# Crystals of two elements and their densities

For 18 crystals of two elements, the densities were obtained from LDA calculations carried out with CP2K, and the results are collected in the following table. Mean atomic masses are fixed by the chemical formula and therefore require no calculation.

| crystal | structure | mean atomic mass (u) | density (g/cm³) |
|---|---|---|---|
| K2S | antifluorite | 36.8 | 1.958 |
| Mg5In | P-62m | 39.4 | 2.940 |
| Si3Ge | Pmn2_1 | 39.2 | 3.246 |
| TiS2 | P6_3/mmc | 37.3 | 3.519 |
| Na3Bi | P6_3/mmc | 69.5 | 3.975 |
| SiC | NiAs type | 20.0 | 4.105 |
| Si5Ge11 | Pm | 58.7 | 4.639 |
| AlSb | Pmmn | 74.4 | 5.471 |
| MgGa5 | P-6m2 | 62.2 | 5.679 |
| InAs | wurtzite | 94.9 | 5.700 |
| GeSn | P3m1 | 95.7 | 5.820 |
| FeSe | zinc blende | 67.4 | 6.519 |
| V3Sb2 | R-3m | 79.3 | 7.722 |
| YCo5 | P6/mmm | 63.9 | 8.300 |
| CsBi2 | cubic Laves | 183.6 | 8.318 |
| Ag3Sb | P-3m1 | 111.3 | 9.831 |
| GaAg2 | P-62m | 95.2 | 9.933 |
| CaTl3 | Cu3Au type | 163.3 | 10.357 |

A higher density is usually accompanied by a higher mean atomic mass in this table. An exception is SiC compared with Mg5In. Its density is higher: 4.105 g/cm³ versus 2.940 g/cm³. Its mean atomic mass is lower: 20.0 u versus 39.4 u. Because each atom of Mg5In occupies 22.2 Å³, compared with 8.1 Å³ in SiC, Mg5In is less dense even though its atoms are heavier. For YCo5 the density is 8.300 g/cm³ and for CsBi2 it is 8.318 g/cm³, nearly the same value, but the mean atomic mass is 63.9 u for the former and 183.6 u for the latter. The density is highest for CaTl3, with 10.357 g/cm³, and lowest for K2S, with 1.958 g/cm³. Averaged over the 3 crystals that contain silicon, the density is 3.997 g/cm³. For the remaining crystals the average is 6.403 g/cm³.